### Table of band gaps, crystals of space group Pm

The table holds calculated band gaps of 11 crystals of space group Pm. Method: PBE. Program: GPAW. These calculations start from structures relaxed with another method, r2SCAN. No calculation is needed for the mean atomic mass. The formula gives it.

\begin{tabular}{lrr}
\hline
crystal & mean atomic mass (u) & band gap (eV) \\
\hline
ZrTi3Si4 & 43 & 0.0 \\
Al6Sb2AsP3 & 48 & 0.8 \\
LaLuSc2O6 & 50 & 3.3 \\
Al2SbP & 52 & 0.7 \\
HfTi3Si4 & 54 & 0.0 \\
LaLuY2O6 & 59 & 4.0 \\
Bi5Sb3S12 & 90 & 1.3 \\
Ge5Sn3 & 90 & 0.0 \\
MgHg3S4 & 94 & 0.4 \\
Bi5Sb3Se12 & 118 & 0.9 \\
Bi5Sb3Te12 & 147 & 0.6 \\
\hline
\end{tabular}

The mean atomic mass varies without clear relation to the band gap. Series with one element moving down a group: Bi5Sb3S12 1.3 eV, Bi5Sb3Se12 0.9 eV, Bi5Sb3Te12 0.6 eV. The band gap falls at each step.

Calculated band gaps from PBE usually fall short of measured band gaps.